The table below gives calculated Debye temperature and density for 11 crystals that contain bromine, obtained with PBE as implemented in Quantum ESPRESSO. The mean atomic mass is not a calculated result. It follows directly from the chemical formula.

```
crystal   structure  elastic Debye temperature (K)  mean atomic mass (u)  density (g/cm³)
CsTlBr2       P-3m1                            101                124.27              4.7
Rb2WBr6       Fm-3m                            106                 92.69              4.5
K2ReBr6       Fm-3m                            117                 82.65              4.1
SrBr2      fluorite                            162                 82.48              4.0
CsScPBr         R3m                            213                 72.19              4.0
LiBr      rock salt                            260                 43.42              3.4
Li4Br3Cl      Pm-3m                            282                 37.87              3.1
NaBr      rock salt                            209                 51.45              3.1
KScPBr          R3m                            270                 48.73              3.0
Na4Br3F       Pm-3m                            236                 43.83              2.9
K4H3Br        Pm-3m                            247                 29.91              1.7
```

The highest Debye temperature in the table belongs to Li4Br3Cl (282 K), and the lowest to CsTlBr2 (101 K). In most cases, the entries with a higher mean atomic mass are those with a lower Debye temperature. KScPBr and K4H3Br go against this tendency. The mean atomic mass of KScPBr is higher (48.73 u compared with 29.91 u), but its Debye temperature, at 270 K, is higher than the 247 K of K4H3Br.